The following data cover 11 point defects in crystals that contain germanium. For each crystal they give the distance to the site's neighbours and change in volume per atom, calculated with PBEsol in GPAW.

```
crystal      crystal structure                      defect  mean distance to neighbours (Å)  change in volume (%)
Ti5Ge3                P6_3/mcm  Zr-doped, cell of 32 atoms                           3.0526                  1.05
Ge5SnTe4Se2                 Cm                       10% C                           2.8252                 -2.21
SiGe5                    P-3m1                      10% In                           2.6252                  3.10
SiGe3                    P-6m2                    4.17% In                           2.5485                  1.22
Si4Ge5Sn3                 P3m1                    16.7% Al                           2.5043                 -1.48
SiGe2Sn                   P3m1  Ta-doped, cell of 36 atoms                           2.4912                 -0.69
Si3Ge                       R3  As-doped, cell of 24 atoms                           2.4489                  0.10
ZnGeP2                   P-4m2  Si-doped, cell of 32 atoms                           2.3655                  0.38
SiGeSn                    P3m1   B-doped, cell of 36 atoms                           2.2094                 -2.76
SiGe5C2                    R3m   B-doped, cell of 32 atoms                           2.0480                 -3.11
Si5GeN8                     Pm  In-doped, cell of 28 atoms                           2.0083                  4.77
```

Zr-doped Ti5Ge3 shows the largest distance to the site's neighbours in the table, with 3.0526 Å. In-doped Si5GeN8 lies at the other end, with 2.0083 Å. No systematic trend links the change in volume per atom to the distance to the site's neighbours in this set. Averaged over the 8 crystals that contain silicon, the distance to the site's neighbours is 2.3605 Å. For the rest of the table the mean is 2.7478 Å.